Table of distance to the site's neighbours, change in volume per atom, substitution energy and density of states near the Fermi level for gallium-doped crystals that contain silicon

For 12 gallium-doped crystals that contain silicon, the table gives the distance to the site's neighbours, change in volume per atom, substitution energy and density of states near the Fermi level as we calculate them with PBEsol, using VASP.

```
crystal     crystal structure                                                                defect  mean distance to neighbours (Å)  change in volume (%)  substitution energy (eV)  DOS within 0.4 eV of the Fermi level (states/eV per atom)
TaSi5C6                  P3m1                                            Ga-doped, cell of 48 atoms                            1.996                 0.780                      1.72                                                       0.18
Si5GeSnC5                P3m1                                            Ga-doped, cell of 36 atoms                            2.072                 1.238                      0.25                                                       0.11
SiSn2C                  P-4m2                                            Ga-doped, cell of 32 atoms                            2.259                -1.689                     -0.22                                                       0.20
Si2GeSnC2                P3m1                                            Ga-doped, cell of 24 atoms                            2.307                -0.808                     -0.10                                                       0.13
ZrCo2Si2               I4/mmm                                            Ga-doped, cell of 25 atoms                            2.314                 0.897                      1.29                                                       0.58
CoSi2                fluorite                                            Ga-doped, cell of 24 atoms                            2.361                 1.057                      0.82                                                       0.39
Be2Si2As3P                 Pm                                            Ga-doped, cell of 32 atoms                            2.413                 0.587                     -0.37                                                       0.12
LaCuSi               P6_3/mmc                                            Ga-doped, cell of 24 atoms                            2.481                 0.661                      0.69                                                       0.70
CaSi                     Cmcm                                            Ga-doped, cell of 32 atoms                            2.503                 0.733                      0.12                                                       0.41
Pd2Si            antifluorite                                            Ga-doped, cell of 24 atoms                            2.508                 0.662                      0.26                                                       0.44
HfTi3Si8                 Amm2                                            Ga-doped, cell of 36 atoms                            2.540                 0.469                      0.09                                                       0.27
NaAlSi                 P4/nmm  Ga-doped, +0.75% biaxial strain in the (001) plane, cell of 24 atoms                            2.575                 0.030                      0.20                                                       0.17
```

Ga-doped Be2Si2As3P gives the lowest substitution energy we find in this table, -0.37 eV, while Ga-doped TaSi5C6 gives the highest substitution energy, 1.72 eV. The substitution energy tends to rise with the change in volume per atom: where the change in volume per atom is larger, the substitution energy is mostly higher too. Ga-doped Si5GeSnC5 and Ga-doped TaSi5C6 go against this tendency. The change in volume per atom of Ga-doped Si5GeSnC5 is larger (1.238 % against 0.780 %), yet its substitution energy is lower (0.25 eV against 1.72 eV). A second exception involves Ga-doped Be2Si2As3P and Ga-doped Si2GeSnC2: Ga-doped Be2Si2As3P has the larger change in volume per atom (0.587 % against -0.808 %), yet its substitution energy is lower than that of Ga-doped Si2GeSnC2 (-0.37 eV against -0.10 eV). Among the crystals that contain tin, 3 in all, the mean substitution energy is -0.02 eV. For the rest it is 0.54 eV.

Each defect is neutral, and its energy counts atoms exchanged with the pure elements.